Band gap and maximum atomic spin moment of crystals that contain oxygen

Below are 11 crystals that contain oxygen. Their band gap and maximum atomic spin moment come from calculations with PBEsol+U in SIESTA 5.4.2. The mean atomic mass follows from the formula alone. It is not a result of the calculations.

\begin{tabular}{lrrrr}
\hline
crystal & structure & band gap (eV) & mean atomic mass (u) & max. spin moment of an atom (μB) \\
\hline
Li2MnO2 & P-3m1 & 2.50 & 20.2 & 4.66 \\
V2ZnP4O14 & P-1 & 1.40 & 24.5 & 1.89 \\
CoSO4 & Cmcm & 2.71 & 25.8 & 2.74 \\
V2CdP4O14 & P-1 & 1.38 & 26.8 & 1.87 \\
V2HgP4O14 & P-1 & 0.90 & 31.0 & 1.84 \\
NiO & rock salt & 1.51 & 37.3 & 1.74 \\
Sr2YFeO6 & Fm-3m & 0.86 & 41.6 & 2.69 \\
Sr2LuFeO6 & Fm-3m & 0.62 & 50.2 & 2.70 \\
Sr2NiWO6 & I4/m & 2.68 & 51.4 & 1.75 \\
ScFeBi2O6 & R3 & 2.00 & 61.5 & 4.19 \\
NiPbBi2O6 & R3 & 1.50 & 78.0 & 1.72 \\
\hline
\end{tabular}

In the table, the band gap ranges from 0.62 eV for Sr2LuFeO6 to 2.71 eV for CoSO4. So CoSO4 has the largest band gap and Sr2LuFeO6 the smallest band gap. There is no clear trend between maximum atomic spin moment and band gap in this set of crystals. Taking only the 3 crystals that contain iron, the mean band gap is 1.16 eV. Taking all the others, it is 1.82 eV. In the series V2ZnP4O14 1.40 eV, V2CdP4O14 1.38 eV, V2HgP4O14 0.90 eV, one element moves down its group. The band gap goes down every time.